The table below lists the mean nearest-neighbour distance, maximum zone-centre phonon frequency without LO shift and density of 14 crystals that contain palladium. All values were calculated with PET-OMat-S in UPET 0.3.1.

```
crystal         structure  mean nearest-neighbour distance (Å)  max. phonon at Γ, no LO shift (cm⁻¹)  density (g/cm³)
Ni2Pd2SiGe3            Pm                                 2.42                                   375              8.1
NiPdSiGe             P4mm                                 2.40                                   345              7.9
Pd2Si        antifluorite                                 2.48                                   307              8.5
Fe2NiPd              P3m1                                 2.54                                   284              9.1
Fe3Co8Pd             P2/m                                 2.48                                   274              9.0
CoNi2Pd2              R3m                                 2.56                                   273             10.1
MnFe2Ni6Pd3          Pmm2                                 2.58                                   254              9.4
MnFe2Ni3Pd2          Pmm2                                 2.53                                   254              9.0
Co6Pd                C2/m                                 2.45                                   240              9.4
MnFe2Pd3           P4/mmm                                 2.69                                   232              9.5
CuAu3Pd              P3m1                                 2.64                                   193             13.6
PdSnSb2               R3m                                 2.69                                   185              6.2
CuPdSn8              C222                                 2.81                                   155              7.4
InPd2BiSb2            R3m                                 2.83                                   134              8.8
```

As a rule, where the mean nearest-neighbour distance is larger, the maximum zone-centre phonon frequency without LO shift is lower. Fe2NiPd and Co6Pd go against this tendency: Fe2NiPd has the larger mean nearest-neighbour distance (2.54 Å against 2.45 Å), yet its maximum zone-centre phonon frequency without LO shift is higher, 284 cm⁻¹ against 240 cm⁻¹. For the 3 crystals that contain silicon, the maximum zone-centre phonon frequency without LO shift averages 342 cm⁻¹. The others average 225 cm⁻¹. No crystal here exceeds Ni2Pd2SiGe3 in maximum zone-centre phonon frequency without LO shift, which reaches 375 cm⁻¹, and none falls below InPd2BiSb2, which comes to 134 cm⁻¹.